Computed mean nearest-neighbour distance and surface energy of selected films that contain phosphorus

Using PET-OMAD-S as implemented in UPET, the mean nearest-neighbour distance and surface energy of 17 films that contain phosphorus were calculated. The results are shown below.

\begin{tabular}{lrrrr}
\hline
crystal & crystal structure & film & mean nearest-neighbour distance (Å) & surface energy (J/m²) \\
\hline
Ta2AsP(010) & Imm2 & 6.8 Å & 2.505 & 2.616 \\
Nb4PC2S(11-20) & P-6m2 & 8.3 Å & 2.230 & 2.309 \\
NbPS(001) & Immm & 17.9 Å & 2.443 & 1.417 \\
AlP(0001) & R-3m & 13.2 Å & 2.354 & 1.198 \\
ZnBeGeSnP4(100) & I-4 & 8.1 Å & 2.279 & 0.987 \\
AlGa2P3(100) & I-4m2 & 5.8 Å & 2.332 & 0.965 \\
GaAlP2(11-20) & R3m & 9.7 Å & 2.337 & 0.951 \\
AlB2AsP2(11-20) & P3m1 & 3.5 Å & 1.961 & 0.854 \\
SnP(100) & I4mm & 5.7 Å & 2.593 & 0.814 \\
CdSiP2(110) & I-42d & 14.0 Å & 2.302 & 0.810 \\
ZnSnAsP(010) & Cc & 8.2 Å & 2.407 & 0.690 \\
Ga2AsP(010) & Cm & 11.7 Å & 2.359 & 0.686 \\
Ga4InP5(100) & Imm2 & 4.0 Å & 2.311 & 0.684 \\
AlIn4AsP4(11-20) & R3m & 4.1 Å & 2.450 & 0.581 \\
Al2GaInSb2P2(010) & Cm & 6.2 Å & 2.453 & 0.552 \\
In2PN(11-20) & P3m1 & 3.9 Å & 2.152 & 0.475 \\
Ga3Bi2P(100) & Imm2 & 4.2 Å & 2.447 & 0.385 \\
\hline
\end{tabular}

The surface energy ranges from 0.385 J/m² for Ga3Bi2P(100) to 2.616 J/m² for Ta2AsP(010). The mean nearest-neighbour distance does not follow the surface energy in any clear way here. Among the 4 crystals that contain indium, the surface energy averages 0.573 J/m², while the others average 1.129 J/m².